**Calculated shear modulus, Poisson's ratio and mean nearest-neighbour distance for crystals that contain selenium**

Here we list shear modulus, Poisson's ratio and mean nearest-neighbour distance for 11 crystals that contain selenium. The calculations used rVV10 and were run in the unnamed plane-wave code.

| crystal | structure | shear modulus (GPa) | Poisson's ratio | mean nearest-neighbour distance (Å) |
|---|---|---|---|---|
| ZrSeS | P6_3mc | 19.43 | 0.274 | 2.631 |
| Ge3PbSe4 | Pm | 15.72 | 0.272 | 2.637 |
| Th2SeS5 | Pm | 14.37 | 0.317 | 2.542 |
| PtSe2O5 | C2/c | 18.04 | 0.234 | 1.790 |
| ZrHf2Se4S2 | Cm | 23.22 | 0.236 | 2.629 |
| NiPt2Se6 | R-3 | 29.43 | 0.286 | 2.486 |
| PH2SeC8F3 | P-1 | 7.50 | 0.300 | 1.363 |
| Bi2Se2S | R-3m | 22.04 | 0.260 | 2.926 |
| In2TeSe | R3m | 13.27 | 0.281 | 2.798 |
| W2Te3Se | P-6m2 | 30.18 | 0.218 | 2.722 |
| ThSe3 | P2_1/m | 15.42 | 0.296 | 2.718 |

- The table shows a trend. Where the shear modulus is higher, the Poisson's ratio is mostly lower.
- One exception is NiPt2Se6. It has a higher shear modulus than PtSe2O5 (29.43 GPa against 18.04 GPa), but its Poisson's ratio is higher (0.286 against 0.234).
- Among these crystals, the shear modulus of W2Te3Se is highest, at 30.18 GPa. The shear modulus of PH2SeC8F3 is lowest, at 7.50 GPa.